**Table of elastic constant C44, maximum zone-centre phonon frequency without LO shift and shear modulus for crystals of space group R3**

Using PET-OMat-S in UPET, we calculate the elastic constant C44, maximum zone-centre phonon frequency without LO shift and shear modulus for each of 7 crystals of space group R3. The table shows the values.

```
crystal	C44 (GPa)	max. phonon at Γ, no LO shift (cm⁻¹)	shear modulus (GPa)
Li2IrMoO6	128	789.0	93.39
Ni3RuSi4	79	407.5	72.37
Co3PdPt3	57	200.2	71.62
Si11Sn	47	495.7	54.08
TiTaMn2O6	43	646.3	49.42
TiAlBi2O6	45	640.9	42.93
Cr2BiPO6	14	796.2	31.42
```

Li2IrMoO6 has the highest elastic constant C44 in the table, 128 GPa, and Cr2BiPO6 has the lowest elastic constant C44, 14 GPa. We see shear modulus and elastic constant C44 move together in most rows: a crystal with a higher shear modulus usually has a higher elastic constant C44. TiTaMn2O6 and TiAlBi2O6 go against this tendency: TiTaMn2O6 has the higher shear modulus (49.42 GPa against 42.93 GPa), yet its elastic constant C44 is lower, 43 GPa against 45 GPa.

These calculations leave open whether every crystal here can be made. Some of them exist only on paper.